For 15 crystals of two elements, the minimum direct gaps were calculated with LDA, using GPAW. The results are gathered in the table below. The crystal structures were relaxed beforehand with r2SCAN, a different method from the one used for these values. Unlike the other columns, the mean atomic mass does not come from the calculations but from the formula of each crystal.

```json
[
  {"crystal": "GeO2", "structure": "rutile", "mean atomic mass (u)": 35, "minimum direct gap (eV)": 1.580},
  {"crystal": "K3P", "structure": "P6_3/mmc", "mean atomic mass (u)": 37, "minimum direct gap (eV)": 0.240},
  {"crystal": "Nb2O5", "structure": "Pmmn", "mean atomic mass (u)": 38, "minimum direct gap (eV)": 2.931},
  {"crystal": "NbO2", "structure": "I4_1/a", "mean atomic mass (u)": 42, "minimum direct gap (eV)": 0.468},
  {"crystal": "ZnP2", "structure": "Pna2_1", "mean atomic mass (u)": 42, "minimum direct gap (eV)": 1.770},
  {"crystal": "Y2O3", "structure": "R-3c", "mean atomic mass (u)": 45, "minimum direct gap (eV)": 4.456},
  {"crystal": "Y2O3", "structure": "P-3m1", "mean atomic mass (u)": 45, "minimum direct gap (eV)": 4.394},
  {"crystal": "SnO2", "structure": "P6_222", "mean atomic mass (u)": 50, "minimum direct gap (eV)": 1.965},
  {"crystal": "GaP", "structure": "wurtzite", "mean atomic mass (u)": 50, "minimum direct gap (eV)": 1.294},
  {"crystal": "CdCl2", "structure": "Pnnm", "mean atomic mass (u)": 61, "minimum direct gap (eV)": 2.396},
  {"crystal": "Ta2O5", "structure": "Cmmm", "mean atomic mass (u)": 63, "minimum direct gap (eV)": 2.721},
  {"crystal": "Ga3Fe", "structure": "P4_2/mnm", "mean atomic mass (u)": 66, "minimum direct gap (eV)": 0.659},
  {"crystal": "HfO2", "structure": "P2_1/c", "mean atomic mass (u)": 70, "minimum direct gap (eV)": 3.985},
  {"crystal": "Bi2O3", "structure": "P2_1/c", "mean atomic mass (u)": 93, "minimum direct gap (eV)": 2.422},
  {"crystal": "ZnTe", "structure": "wurtzite", "mean atomic mass (u)": 96, "minimum direct gap (eV)": 1.032}
]
```

The minimum direct gap ranges from 0.240 eV for K3P to 4.456 eV for Y2O3 (R-3c). The mean atomic mass and the minimum direct gap seem to vary independently of each other in this table.